Volume per atom and formation energy for a set of crystals that contain ruthenium

Calculated values of volume per atom and formation energy are reported here for 13 crystals that contain ruthenium. All calculations used LDA as implemented in GPAW.

```
crystal       structure  volume per atom (Å³)  formation energy (eV/atom)
Ru9Re             P-6m2                 13.13                      -0.017
TaRu2N3           P-6m2                 10.00                      -0.114
VRu           CsCl type                 12.81                      -0.192
Ru2SiAs         Heusler                 13.03                      -0.257
Ga2CoRu          P4/mmm                 12.21                      -0.340
RuS2          CdI2 type                 15.56                      -0.395
TiRuSb     half-Heusler                 18.29                      -0.453
TaGaRu2         Heusler                 14.07                      -0.558
Ti2TaRu3         P4/mmm                 14.22                      -0.599
Al2Ru            I4/mmm                 13.40                      -0.656
ScRuGe            P-62m                 15.36                      -0.843
SrCaRu4P4          Cmmm                 16.08                      -0.969
CeFeRuP2          I-4m2                 14.58                      -1.059
```

Ru9Re has the highest formation energy, at -0.017 eV/atom. CeFeRuP2 has the lowest, at -1.059 eV/atom. Crystals with a higher formation energy tend to have a smaller volume per atom. Compared with Al2Ru, RuS2 has a higher formation energy (-0.395 eV/atom against -0.656 eV/atom) but a larger volume per atom (15.56 Å³ against 13.40 Å³), contrary to the tendency.